**Crystals of space group I-42m: calculated lattice parameter a and band gap**

We compute the lattice parameter a and band gap of 9 crystals of space group I-42m with PBEsol+U, using SIESTA, and collect the results in the table below. The mean atomic mass column reflects the composition only and is not a result of the calculations.

| crystal | a (Å) | band gap (eV) | mean atomic mass (u) |
|---|---|---|---|
| CaTiAl2O6 | 5.1180 | 1.59 | 23.8 |
| SrTiAl2O6 | 5.1868 | 1.63 | 28.5 |
| BaTiAl2O6 | 5.3281 | 1.70 | 33.5 |
| Rb3VO8 | 6.9554 | 1.42 | 36.3 |
| KLaTi2O6 | 5.4936 | 2.27 | 37.0 |
| TiAl2PbO6 | 5.2229 | 0.96 | 40.5 |
| Rb3TaO8 | 7.0524 | 3.07 | 47.1 |
| Zr2HfTiS8 | 6.1392 | 0.69 | 55.4 |
| Zr2HfTiSe8 | 6.4851 | 0.39 | 86.7 |

With 7.0524 Å, Rb3TaO8 reaches the largest lattice parameter a of the set. CaTiAl2O6 marks the other end with 5.1180 Å. A larger lattice parameter a mostly goes with a higher mean atomic mass in this set. Compared with TiAl2PbO6, Rb3VO8 has a larger lattice parameter a (6.9554 Å against 5.2229 Å), yet a lower mean atomic mass (36.3 u against 40.5 u), contrary to the trend.